# The elastic constant C13, formation energy and volume per atom of crystals of space group I4mm

Using UPET at the PET-OMat-S level, the elastic constant C13, formation energy and volume per atom were worked out for 12 crystals of space group I4mm, as the table shows.

<table>
<tr><th>crystal</th><th>C13 (GPa)</th><th>formation energy (eV/atom)</th><th>volume per atom (Å³)</th></tr>
<tr><td>ScVHg</td><td>81.1</td><td>0.1088</td><td>19.2</td></tr>
<tr><td>GaCuSn</td><td>46.9</td><td>0.0846</td><td>18.9</td></tr>
<tr><td>InPdSi</td><td>68.3</td><td>-0.1394</td><td>18.3</td></tr>
<tr><td>Al6CuIrMo</td><td>88.8</td><td>-0.1727</td><td>17.3</td></tr>
<tr><td>TiVHg</td><td>90.7</td><td>0.1464</td><td>17.2</td></tr>
<tr><td>Nb3ZnNi</td><td>123.8</td><td>-0.0563</td><td>16.1</td></tr>
<tr><td>CoPtRuSi6</td><td>144.5</td><td>-0.4069</td><td>14.8</td></tr>
<tr><td>CoNiIrSi6</td><td>139.8</td><td>-0.4386</td><td>13.9</td></tr>
<tr><td>AlCuRu</td><td>148.8</td><td>-0.1769</td><td>13.2</td></tr>
<tr><td>CoNi2Pd2</td><td>145.5</td><td>0.0296</td><td>12.7</td></tr>
<tr><td>Fe2Ni2Pt</td><td>151.2</td><td>-0.0916</td><td>12.3</td></tr>
<tr><td>CoNiCu</td><td>143.2</td><td>0.0598</td><td>11.1</td></tr>
</table>

Where the elastic constant C13 was higher, the volume per atom was usually smaller. A counterexample came from AlCuRu and CoNiCu: with 148.8 GPa the elastic constant C13 of AlCuRu was higher than the 143.2 GPa of CoNiCu, but its volume per atom of 13.2 Å³ was larger than 11.1 Å³. The elastic constant C13 hardly separated CoPtRuSi6 from CoNiCu (144.5 GPa against 143.2 GPa). The volume per atom did, at 14.8 Å³ against 11.1 Å³.